**A worked example: mean nearest-neighbour distance and density in crystals that contain sulfur**

We calculated the mean nearest-neighbour distance and density of 13 crystals that contain sulfur with PBEsol, running the calculations in VASP 6.6.1. The table gathers the results. One column needs no calculation at all: the mean atomic mass comes straight from the formula.

```
crystal,structure,mean atomic mass (u),mean nearest-neighbour distance (Å),density (g/cm³)
SO3,Pnma,20.0,1.546,3.20
MoSO6,P4/mbm,28.0,1.746,4.35
GeSeS,Pc,61.2,2.280,4.04
LiTi2S4,spinel,33.0,2.339,3.05
CdCu2PbTeS3,Cm,83.8,2.383,5.92
PbS2,I4/mcm,90.4,2.401,6.56
Zn4TeSe2S,Amm2,72.4,2.406,5.24
Ti3P2S3,P-62m,37.7,2.415,3.86
Cu2SeS,R-3m,59.5,2.436,6.60
Mg3CdSe2S2,Cm,50.9,2.486,3.41
SrCaW2S6,P4/mmm,68.8,2.518,5.52
NbSnS2,P6_3/mmc,68.9,2.536,5.63
CdSn2Pb3S6,Cmmm,97.0,2.786,6.67
```

There is a tendency here, though not a strict law. A higher mean atomic mass generally goes with a higher density. Zn4TeSe2S and Cu2SeS run against this tendency. Zn4TeSe2S has the higher mean atomic mass of the two (72.4 u and 59.5 u), while its density is lower (5.24 g/cm³ and 6.60 g/cm³). The atoms of Zn4TeSe2S take up more room than those of Cu2SeS, at 22.9 Å³ against 15.0 Å³. That is why Zn4TeSe2S is less dense, even though its atoms are heavier.